For 7 crystals of space group P3m1, lattice parameter a, net spin moment per atom and formation energy were calculated with r2SCAN+rVV10 using the unnamed code. The results are listed below.

\begin{tabular}{lrrr}
\hline
crystal & a (Å) & net moment per atom (μB) & formation energy (eV/atom) \\
\hline
V2TeSe2S & 3.43 & 0.40 & -0.8052 \\
Ti2MnSe2S4 & 3.44 & 0.33 & -1.2661 \\
Ti2CrSe2S4 & 3.44 & 0.24 & -1.2437 \\
Ti2VSe2S4 & 3.41 & 0.12 & -1.3263 \\
ReW3Te4Se4 & 3.43 & 0.08 & -0.2227 \\
VW3Te4Se4 & 3.43 & 0.08 & -0.3902 \\
TiSi3SnC3 & 3.17 & 0.02 & 0.2939 \\
\hline
\end{tabular}

Values of net spin moment per atom range from 0.02 μB for TiSi3SnC3 to 0.40 μB for V2TeSe2S. The table shows a tendency for net spin moment per atom to be smaller where formation energy is higher.

An exception: V2TeSe2S has a formation energy of -0.8052 eV/atom against -1.3263 eV/atom for Ti2VSe2S4, so the higher value, but a net spin moment per atom of 0.40 μB against 0.12 μB, which is larger. The 4 crystals that contain sulfur have a mean net spin moment per atom of 0.27 μB. The others average 0.06 μB.